## Calculated Fermi velocity, formation energy, density and volume per atom of crystals that contain antimony

We calculated the Fermi velocity, formation energy, density and volume per atom of 9 crystals that contain antimony with PBEsol, running VASP, and the values are set out in the table below.

| crystal | structure | mean Fermi velocity (×10⁵ m/s) | formation energy (eV/atom) | density (g/cm³) | volume per atom (Å³) |
|---|---|---|---|---|---|
| Li3Sb | P4/mmm | 5.547 | -0.46 | 3.30 | 17.9 |
| GaSb | Immm | 12.179 | 0.02 | 6.99 | 22.7 |
| Cr2SbTe | P-6m2 | 3.900 | 0.10 | 7.37 | 19.9 |
| GaSb | rock salt | 11.763 | 0.03 | 6.87 | 23.1 |
| Ag2Sb | R-3m | 11.116 | 0.12 | 9.38 | 19.9 |
| YSbTeSe | R3m | 4.382 | -0.67 | 6.08 | 28.5 |
| CuPdSnSb | P3m1 | 9.143 | -0.29 | 8.85 | 19.3 |
| Ag2AuSb | P-3m1 | 9.911 | 0.10 | 11.55 | 19.2 |
| InSb | Imm2 | 12.193 | -0.02 | 7.35 | 26.7 |

The formation energy and the density went largely together: a higher formation energy usually came with a higher density. This did not hold for GaSb (rock salt) and CuPdSnSb. The formation energy of GaSb (rock salt) was higher (0.03 eV/atom against -0.29 eV/atom), while its density was lower (6.87 g/cm³ against 8.85 g/cm³).